# Crystals that contain gold: density and volume per atom

The table lists the density and volume per atom of 9 crystals that contain gold, as calculated with r2SCAN in VASP.

```json
[
  {"crystal": "AuBi", "structure": "zinc blende", "density (g/cm³)": 10.4, "volume per atom (Å³)": 32.34},
  {"crystal": "AuSb2", "structure": "fluorite", "density (g/cm³)": 9.2, "volume per atom (Å³)": 26.64},
  {"crystal": "TiAu", "structure": "WC type", "density (g/cm³)": 11.7, "volume per atom (Å³)": 17.37},
  {"crystal": "MgAu3", "structure": "Cu3Au type", "density (g/cm³)": 14.8, "volume per atom (Å³)": 17.31},
  {"crystal": "AuSi", "structure": "R-3m", "density (g/cm³)": 11.0, "volume per atom (Å³)": 17.02},
  {"crystal": "CuAu3", "structure": "Cu3Au type", "density (g/cm³)": 16.8, "volume per atom (Å³)": 16.15},
  {"crystal": "FeAu", "structure": "R-3m", "density (g/cm³)": 13.9, "volume per atom (Å³)": 15.14},
  {"crystal": "CuAu", "structure": "P4/mmm", "density (g/cm³)": 14.8, "volume per atom (Å³)": 14.58},
  {"crystal": "NiAuB3", "structure": "cubic perovskite", "density (g/cm³)": 6.9, "volume per atom (Å³)": 13.86}
]
```

Among the crystals listed, the density is highest for CuAu3 at 16.8 g/cm³ and lowest for NiAuB3 at 6.9 g/cm³. The volume per atom and the density do not appear to be related in any clear way here. Density is obtained as the mean atomic mass divided by the volume per atom. With the mass in u and the volume in Å³, the quotient is multiplied by 1.6605 to give g/cm³.